Calculations with PBE+U in VASP gave the lattice parameter c and volume per atom of the 13 crystals of space group P4_122 listed here. The mean atomic mass listed for each crystal followed from its formula and was not computed.

| crystal | mean atomic mass (u) | c (Å) | volume per atom (Å³) |
|---|---|---|---|
| ZnFeCoO4 | 34.9 | 8.336 | 10.38 |
| MnZn2O4 | 35.7 | 8.378 | 10.85 |
| VZnAgO4 | 41.2 | 8.423 | 11.97 |
| LiCoOsO4 | 45.7 | 8.477 | 10.98 |
| VZnCoO4 | 34.2 | 8.501 | 10.94 |
| LiCoMoO4 | 32.3 | 8.539 | 11.22 |
| TiMnZnO4 | 33.2 | 8.576 | 11.58 |
| CoCu2F4 | 37.4 | 8.577 | 14.08 |
| ZnCoIrO4 | 54.4 | 8.592 | 11.46 |
| NaCoIrO4 | 48.3 | 8.599 | 11.84 |
| MgNbCoO4 | 34.3 | 8.669 | 11.63 |
| LiFeCuF4 | 28.9 | 8.748 | 13.23 |
| NaLiCoF4 | 23.6 | 8.995 | 12.58 |

No crystal in the table exceeded CoCu2F4 in volume per atom, which came to 14.08 Å³, and none fell below ZnFeCoO4, at 10.38 Å³. A larger lattice parameter c mostly went together with a larger volume per atom. An exception was ZnCoIrO4: its lattice parameter c of 8.592 Å was larger than the 8.423 Å of VZnAgO4, yet its volume per atom, 11.46 Å³, was smaller than that of VZnAgO4, 11.97 Å³. MgNbCoO4 and CoCu2F4 likewise did not follow the tendency: with 8.669 Å against 8.577 Å, MgNbCoO4 had the larger lattice parameter c, while its volume per atom was smaller, at 11.63 Å³ against 14.08 Å³ for CoCu2F4. TiMnZnO4 and CoCu2F4 had nearly the same lattice parameter c, 8.576 Å and 8.577 Å, but clearly different values of volume per atom, 11.58 Å³ and 14.08 Å³.